This report covers 10 crystals of two elements. For each of them I calculated the transverse speed of sound, longitudinal speed of sound, Poisson's ratio and maximum zone-centre phonon frequency without LO shift with PW91 in VASP, and the table gives the values.

| crystal | structure | transverse speed of sound (km/s) | longitudinal speed of sound (km/s) | Poisson's ratio | max. phonon at Γ, no LO shift (cm⁻¹) |
|---|---|---|---|---|---|
| SiC | zinc blende | 7.7 | 12.1 | 0.16 | 774.39 |
| AlN | wurtzite | 6.2 | 10.6 | 0.24 | 710.37 |
| VN | rock salt | 5.1 | 9.3 | 0.28 | 360.28 |
| AlRu | CsCl type | 3.7 | 6.6 | 0.28 | 304.53 |
| SiGe | wurtzite | 3.8 | 6.2 | 0.21 | 397.07 |
| InN | rock salt | 3.4 | 5.9 | 0.26 | 251.13 |
| HfRu | CsCl type | 2.7 | 4.9 | 0.29 | 160.03 |
| Nb3W | P4/mmm | 1.9 | 4.8 | 0.41 | 233.50 |
| TaNb | CsCl type | 1.9 | 4.5 | 0.38 | 185.70 |
| Bi5Sb3 | R3m | 1.4 | 2.6 | 0.28 | 125.54 |

On the whole, a higher transverse speed of sound is mostly found in the crystals whose maximum zone-centre phonon frequency without LO shift is higher. I note an exception in Nb3W compared with HfRu: its maximum zone-centre phonon frequency without LO shift is higher (233.50 cm⁻¹ versus 160.03 cm⁻¹), while its transverse speed of sound is lower (1.9 km/s versus 2.7 km/s). Of the crystals in the table, SiC has the highest maximum zone-centre phonon frequency without LO shift (774.39 cm⁻¹) and Bi5Sb3 the lowest maximum zone-centre phonon frequency without LO shift (125.54 cm⁻¹).